Table of mean nearest-neighbour distance and Fermi velocity for crystals of two elements

For this report I calculated the mean nearest-neighbour distance and Fermi velocity of 15 crystals of two elements with rVV10, using Quantum ESPRESSO, and the results are collected in the table.

```
crystal               mean nearest-neighbour distance (Å)  mean Fermi velocity (×10⁵ m/s)
BN (WC type)                                       1.8350                            8.37
SiC (rock salt)                                    2.0420                            5.17
HfN (rock salt)                                    2.2859                           10.40
NbS2 (R3m)                                         2.5035                            2.07
AlRh (CsCl type)                                   2.6176                            4.76
AlRu (CsCl type)                                   2.6184                            5.30
CaSi2 (P6/mmm)                                     2.6469                            6.63
AlPt (CsCl type)                                   2.6978                            9.06
Mg2Cu (antifluorite)                               2.7188                            9.54
ZnAg (CsCl type)                                   2.7758                           13.85
SiTe2 (CdI2 type)                                  2.7783                            4.98
ZnAu (CsCl type)                                   2.7798                           14.47
CaSi2 (fluorite)                                   2.8918                            5.43
PbSe (CsCl type)                                   3.2979                            4.40
Na3Hg (Fm-3m)                                      3.3177                            8.10
```

The Fermi velocity and the mean nearest-neighbour distance do not seem to be related in any clear way here. I found the largest mean nearest-neighbour distance for Na3Hg, at 3.3177 Å, while the smallest belongs to BN, at 1.8350 Å.